# Computed density and volume per atom of selected crystals of space group P3m1

The calculations used MACE-MPA-0 as implemented in MACE 0.3.16. They were carried out for 16 crystals of space group P3m1. The table gives the resulting density and volume per atom. The mean atomic mass is not a result of the calculations. It follows from the formula.

| crystal | density (g/cm³) | volume per atom (Å³) | mean atomic mass (u) |
|---|---|---|---|
| Li4SO3 | 2.2 | 10.045 | 13.48 |
| AlInB2N4 | 4.8 | 9.426 | 27.43 |
| Sc3AlGa2N6 | 4.1 | 12.891 | 32.11 |
| MgZn4O5 | 4.9 | 12.359 | 36.58 |
| GeC | 5.7 | 12.380 | 42.32 |
| Ti2NbMo3N6 | 7.6 | 10.223 | 46.71 |
| La3ScO6 | 6.1 | 15.283 | 55.77 |
| Ni7Si2Sn2 | 8.0 | 13.282 | 64.04 |
| Si3Ge3Sn2 | 4.5 | 24.962 | 67.45 |
| Sc3ZrGaIn | 5.2 | 21.752 | 68.44 |
| Ge5Sn | 5.3 | 25.228 | 80.31 |
| Cd2SeS | 4.9 | 28.241 | 83.96 |
| Co8Ni3Ir3 | 12.1 | 11.998 | 87.44 |
| TiSnTe | 6.8 | 23.893 | 98.06 |
| InAg | 8.5 | 21.816 | 111.34 |
| Cd4Te3Se | 5.4 | 35.200 | 113.93 |

Crystals with a higher mean atomic mass mostly have a larger volume per atom as well. Co8Ni3Ir3 does not fit this pattern when set beside La3ScO6. Its mean atomic mass is higher, 87.44 u against 55.77 u. Its volume per atom is smaller, 11.998 Å³ against 15.283 Å³. A further counterexample is Ti2NbMo3N6 compared with Sc3AlGa2N6. The mean atomic mass of Ti2NbMo3N6 is 46.71 u. The mean atomic mass of Sc3AlGa2N6 is 32.11 u. Even so, the volume per atom of Ti2NbMo3N6 is smaller: 10.223 Å³ for Ti2NbMo3N6 against 12.891 Å³ for Sc3AlGa2N6. The results do not establish that all of these crystals can be made. Several may exist only on paper.